### Net spin moment per atom and density of states near the Fermi level of films that contain cobalt

The table lists net spin moment per atom and density of states near the Fermi level for 17 films that contain cobalt. All values were calculated with r2SCAN in the unnamed code. The crystal structures were relaxed beforehand with PBE.

| crystal | crystal structure | film | net moment per atom (μB) | DOS within 0.2 eV of the Fermi level (states/eV per atom) |
|---|---|---|---|---|
| Fe6CoPd(010) | – | 8 Å, Pd at the surface | 2.4 | 0.72 |
| Fe2CoPt(010) | Immm | 8.5 Å | 2.1 | 0.70 |
| FeCo2Pt(110) | – | 8 Å, Pt at the surface | 1.8 | 0.70 |
| Co2Ir(110) | – | 8 Å, Ir at the surface | 1.5 | 1.05 |
| CoPt(110) | P4/mmm | 7.6 Å | 1.3 | 1.02 |
| CoPd(100) | C2/m | 17.4 Å | 1.2 | 0.85 |
| Co3Ge2(11-20) | P-6m2 | 7.9 Å | 0.8 | 0.72 |
| Co2Si(100) | Pnma | 9.8 Å | 0.7 | 0.64 |
| Co3W(0001) | P6_3/mmc | 8.2 Å | 0.5 | 0.85 |
| Co2Cu5Pt7(11-20) | – | 10 Å, Co at the surface | 0.4 | 0.54 |
| CoSi(110) | CsCl type | 9.8 Å | 0.4 | 0.31 |
| ScTaFeCo(110) | P4mm | 4.3 Å | 0.4 | 0.80 |
| FeCoNi2Si4(110) | – | 9 Å, Fe at the surface | 0.3 | 0.52 |
| Co3PdIr3Si3Ge2(100) | – | 14 Å, Pd at the surface | 0.3 | 0.34 |
| Al6Co2Cu4Pt3(001) | – | 13 Å, Co at the surface | 0.2 | 0.34 |
| Al2CoCu(110) | P4/mmm | 12.2 Å | 0.2 | 0.35 |
| Al2CoNi(110) | – | 10 Å, Al at the surface | 0.2 | 0.44 |

On the whole, density of states near the Fermi level follows net spin moment per atom: where the net spin moment per atom is larger, the density of states near the Fermi level tends to be higher. Fe2CoPt(010) and Co3W(0001) go against this: Fe2CoPt(010) has the larger net spin moment per atom of the two (2.1 μB against 0.5 μB), yet its density of states near the Fermi level is lower, 0.70 states/eV per atom against 0.85 states/eV per atom. A mean density of states near the Fermi level of 0.38 states/eV per atom holds for the 3 crystals that contain aluminium, against 0.70 states/eV per atom for the rest.